# Mean nearest-neighbour distance, band gap and density of crystals of three elements

For 12 crystals of three elements we have calculated the mean nearest-neighbour distance, band gap and density with PBEsol+D3(BJ), using GPAW, and the results are collected in the following table. The mean atomic mass needs no calculation of this kind, since the formula determines it.

```
crystal,structure,mean atomic mass (u),mean nearest-neighbour distance (Å),band gap (eV),density (g/cm³)
GaInN2,P-4m2,53,2.020,0.35,6.6
ZnCdTe2,P-4m2,108,2.645,0.99,6.1
LiInC,half-Heusler,45,2.294,0.27,6.0
MgPbS2,R-3m,74,2.682,0.54,5.9
Ga3Sb2As,P-4m2,88,2.550,0.21,5.7
InAlN2,I-42d,42,1.955,1.44,5.6
BaBrF,P4/nmm,79,2.854,4.62,5.5
In2AsP,Pmn2_1,84,2.539,0.22,5.4
Zn4SeS3,P-43m,55,2.318,1.90,4.7
Ga3AsP2,P-4m2,58,2.379,1.29,4.6
Al3GaP4,P-43m,34,2.352,1.47,2.8
CaH2O2,P-3m1,15,1.250,4.36,2.4
```

- The largest mean nearest-neighbour distance in the table belongs to BaBrF (2.854 Å), the smallest to CaH2O2 (1.250 Å).
- As a broad tendency, the crystals with the higher mean atomic mass are also those with the larger mean nearest-neighbour distance, but the tendency admits exceptions.
- The tendency does not hold for GaInN2 and Al3GaP4. Here the crystal with the higher mean atomic mass, GaInN2 (53 u against 34 u), has the smaller mean nearest-neighbour distance: 2.020 Å against 2.352 Å.